**Crystals of three elements: volume per atom and density**

Calculated values of the volume per atom and density for 17 crystals of three elements are collected in the table. The calculations used PET-OMAD-S+D3(BJ) in UPET 0.3.1.

| crystal | volume per atom (Å³) | density (g/cm³) |
|---|---|---|
| W2Se3S (P-6m2) | 18.226 | 9.668 |
| ZnHgSe2 (P6_3mc) | 24.588 | 7.157 |
| AlIn2N3 (P3m1) | 13.525 | 6.111 |
| Hg2TeSe (R3m) | 30.600 | 8.245 |
| Ba3SnS5 (I4/mcm) | 26.314 | 4.845 |
| Hg2TeS (P-4m2) | 28.770 | 8.093 |
| Al2BAs3 (P3m1) | 19.296 | 4.153 |
| CdZnS2 (R3m) | 21.256 | 4.725 |
| Sb2Te2Se (R-3m) | 28.009 | 6.850 |
| Ga2AsP (R3m) | 20.735 | 4.912 |
| Ga5InN6 (P3m1) | 11.827 | 6.405 |
| NaSnP (P6_3mc) | 23.569 | 4.055 |
| SiGe4Sn3 (P3m1) | 25.821 | 5.424 |
| Al2SeS (R3m) | 21.813 | 3.140 |
| GaIn2N3 (Imm2) | 13.771 | 6.861 |
| Al2GaN3 (R3) | 10.585 | 4.333 |
| Al5InP6 (P3m1) | 20.692 | 2.913 |

Of all the crystals listed, W2Se3S has the highest density (9.668 g/cm³) and Al5InP6 the lowest (2.913 g/cm³). Comparing the density with the volume per atom does not reveal any clear pattern here. Recall that the density of a crystal equals its mean atomic mass over its volume per atom. In units of u and Å³, a factor of 1.6605 converts the result to g/cm³. Splitting the table, the 3 crystals that contain mercury give a mean density of 7.832 g/cm³ and the remaining ones 5.314 g/cm³. The density of Sb2Te2Se (6.850 g/cm³) is close to that of GaIn2N3 (6.861 g/cm³). Their volume per atom, however, differs clearly: 28.009 Å³ for Sb2Te2Se, 13.771 Å³ for GaIn2N3.